The density, volume per atom and formation energy of crystals that contain rhodium

The table below lists the density, volume per atom and formation energy of 10 crystals that contain rhodium, calculated with PBEsol in VASP. The mean atomic mass in the table is not a calculated result but follows directly from the chemical formula.

<table>
<tr><th>crystal</th><th>structure</th><th>density (g/cm³)</th><th>mean atomic mass (u)</th><th>volume per atom (Å³)</th><th>formation energy (eV/atom)</th></tr>
<tr><td>Co2PtRh</td><td>P3m1</td><td>13.646</td><td>103.96</td><td>12.651</td><td>0.0649</td></tr>
<tr><td>RhRu2</td><td>Cmcm</td><td>12.637</td><td>101.68</td><td>13.362</td><td>−0.0103</td></tr>
<tr><td>NiRh2</td><td>Immm</td><td>11.677</td><td>88.17</td><td>12.538</td><td>0.0310</td></tr>
<tr><td>TaCu5RhMo</td><td>Cm</td><td>11.114</td><td>87.19</td><td>13.027</td><td>0.1336</td></tr>
<tr><td>Co3RhRu2</td><td>P3m1</td><td>11.101</td><td>80.31</td><td>12.013</td><td>0.1588</td></tr>
<tr><td>Co2NiRh3</td><td>R32</td><td>10.950</td><td>80.88</td><td>12.265</td><td>0.0716</td></tr>
<tr><td>Al6NiRh2Ru3</td><td>Cmmm</td><td>7.785</td><td>60.80</td><td>12.968</td><td>−0.8217</td></tr>
<tr><td>Al4Co2RhRu</td><td>Pmm2</td><td>7.277</td><td>53.72</td><td>12.258</td><td>−0.7506</td></tr>
<tr><td>Al3Ni2Rh</td><td>C2/m</td><td>6.779</td><td>50.21</td><td>12.297</td><td>−0.7875</td></tr>
<tr><td>Al5Rh</td><td>I4/mcm</td><td>4.029</td><td>39.64</td><td>16.337</td><td>−0.4363</td></tr>
</table>

The values in the table reveal no clear connection between formation energy and volume per atom. Among these crystals, Al5Rh has the largest volume per atom, at 16.337 Å³, and Co3RhRu2 the smallest, at 12.013 Å³. A mean volume per atom of 12.297 Å³ is found for the 4 crystals that contain cobalt, compared with 13.421 Å³ for the rest.